# Table of volume per atom and band gap: crystals of space group R3m

The table gives volume per atom and band gap for 7 crystals of space group R3m, calculated with PBE in the unnamed plane-wave code.

```
crystal   volume per atom (Å³)  band gap (eV)
LaTe4                    51.27           0.00
MgI2                     39.40           2.80
GeSn3Te4                 32.42           0.22
SnPb3S4                  27.00           0.17
Al5N                     18.23           0.00
Mg2GeN2                  12.99           0.57
BeN                       7.57           0.00
```

Knowing the volume per atom of a crystal here says little about its band gap.

Band gaps calculated with PBE are usually smaller than measured ones.